### Crystals that contain bismuth: Fermi velocity and volume per atom

Here I have collected Fermi velocity and volume per atom for 10 crystals that contain bismuth. All values were calculated with AM05, using SIESTA 5.4.2.

| crystal | structure | mean Fermi velocity (×10⁵ m/s) | volume per atom (Å³) |
|---|---|---|---|
| Zn3Bi | I4/mmm | 13.81 | 18.7 |
| LiBi | P4/mmm | 13.66 | 23.6 |
| NaBi | P4/mmm | 10.46 | 28.5 |
| InAgBi2 | Immm | 8.70 | 27.5 |
| SnPbBiP | R3m | 7.17 | 33.7 |
| BiSb | rock salt | 6.91 | 31.8 |
| SnPbBiAs | R3m | 6.74 | 34.4 |
| MnBi | NiAs type | 5.34 | 21.9 |
| CuBiS2 | R3m | 4.03 | 23.2 |
| CuBiSe2 | R3m | 3.28 | 27.1 |

Of all entries, SnPbBiAs shows the largest volume per atom (34.4 Å³) and Zn3Bi the smallest (18.7 Å³). Volume per atom and Fermi velocity do not appear to be connected in any clear way here.